We begin with a table of 10 films that contain magnesium and their minimum direct gap, ionisation energy and electron affinity. The values come from calculations with PBEsol, carried out in VASP.

```
crystal           crystal structure                     film  minimum direct gap (eV)  ionisation energy (eV)  electron affinity (eV)
MgCdSnO4(010)                     –  10 Å, Mg at the surface                     1.35                     6.6                     5.2
CsMgCl3(10-10)             P6_3/mmc                   18.7 Å                     5.16                     6.2                     1.1
La2MgTiO6(11-20)                R-3                   11.1 Å                     3.22                     6.1                     2.9
Mg2SiO4(010)                   Pbam                    8.8 Å                     3.62                     5.9                     2.3
MgTe(10-10)                wurtzite                   15.8 Å                     2.40                     5.9                     3.5
Mg2ZnO3(001)                   C2/m                    5.7 Å                     2.21                     5.8                     3.8
Mg3TeSeS(100)                  Imm2                    8.5 Å                     2.15                     5.6                     3.4
Mg2Be4P3N(010)                   Cm                    3.5 Å                     2.43                     5.4                     3.0
MgZnCdTe3(10-10)             P6_3mc                    7.7 Å                     1.66                     5.4                     3.7
MgZn2N2(10-11)                P-3m1                   12.8 Å                     0.34                     4.0                     3.7
```

Of all the crystals listed, MgCdSnO4(010) has the largest electron affinity, at 5.2 eV. The smallest electron affinity belongs to CsMgCl3(10-10), at 1.1 eV. There is a tendency in the table for the minimum direct gap to be smaller where the electron affinity is larger. An exception is Mg2ZnO3(001). Its electron affinity (3.8 eV) is larger than that of MgZnCdTe3(10-10) (3.7 eV), while its minimum direct gap (2.21 eV) is larger than that of MgZnCdTe3(10-10) (1.66 eV).